Calculations with PBE+D3(BJ) in SIESTA 5.4.2 gave minimum direct gaps for 10 crystals that contain gallium. The results are listed below. The structures used here come from a relaxation with PBEsol. That step came first. No calculation is needed for the mean atomic mass. The formula gives it.

\begin{tabular}{lrrr}
\hline
crystal & structure & mean atomic mass (u) & minimum direct gap (eV) \\
\hline
GaIn4AsP4 & Cm & 72.8 & 0.633 \\
Ga2AsP & P3m1 & 61.3 & 1.023 \\
Ga5As2P3 & R3m & 59.1 & 1.176 \\
Al2GaAs3 & I-4m2 & 58.1 & 1.415 \\
AlGa2AsP2 & I-4m2 & 50.5 & 1.501 \\
ZnGa4CdO8 & F-43m & 41.8 & 2.134 \\
GaAlP2 & Pmc2\_1 & 39.7 & 1.638 \\
Ga3AlN4 & Pm & 36.5 & 2.532 \\
Al3GaO6 & R-3 & 24.7 & 4.939 \\
AlGaInB5N8 & Pm & 23.6 & 2.809 \\
\hline
\end{tabular}

A higher mean atomic mass mostly goes with a smaller minimum direct gap. ZnGa4CdO8 does not follow this. Its mean atomic mass is higher than that of GaAlP2, 41.8 u against 39.7 u. Yet its minimum direct gap is larger: 2.134 eV against 1.638 eV. Of the crystals in the table, 5 contain arsenic. Mean minimum direct gap of this group: 1.150 eV. Mean minimum direct gap of the others: 2.810 eV.